## Computed maximum atomic spin moment, density of states near the Fermi level and maximum shift of a host atom across point defects in crystals that contain iron

The table lists the maximum atomic spin moment, density of states near the Fermi level and maximum shift of a host atom of 7 point defects in crystals that contain iron, calculated with LDA in VASP 6.6.1.

```
crystal    crystal structure                                                                 defect  max. spin moment of an atom (μB)  DOS within 0.4 eV of the Fermi level (states/eV per atom)  max. shift of a host atom (Å)
KFe2As2               I4/mmm                                    As-on-Fe antisite, cell of 25 atoms                               1.0                                                      0.728                           0.33
Li6FeNiN4               I222                                       H interstitial, cell of 25 atoms                               1.9                                                      0.339                           0.33
Fe3Si                  Fm-3m                                    Fe-on-Si antisite, cell of 32 atoms                               2.2                                                      1.002                           0.01
InFeO3              P6_3/mmc                              O vacancy (3-fold site), cell of 29 atoms                               2.2                                                      0.507                           0.22
Fe2Ni                 I4/mmm  Fe vacancy, −0.5% biaxial strain in the (001) plane, cell of 26 atoms                               2.3                                                      1.335                           0.11
Fe3Co2Ni              P4/mmm                                    Fe-on-Co antisite, cell of 24 atoms                               2.5                                                      1.194                           0.02
FeNi3Pt4               P-4m2                                           Fe vacancy, cell of 31 atoms                               2.8                                                      1.368                           0.04
```

Most crystals with a larger maximum atomic spin moment show a smaller maximum shift of a host atom, although the pattern is not strict. Compare the Fe vacancy in FeNi3Pt4 and the Fe-on-Si antisite in Fe3Si: the maximum atomic spin moment is 2.8 μB for the Fe vacancy in FeNi3Pt4 and 2.2 μB for the Fe-on-Si antisite in Fe3Si, yet the maximum shift of a host atom of the Fe vacancy in FeNi3Pt4, 0.04 Å, is larger than that of the Fe-on-Si antisite in Fe3Si, 0.01 Å.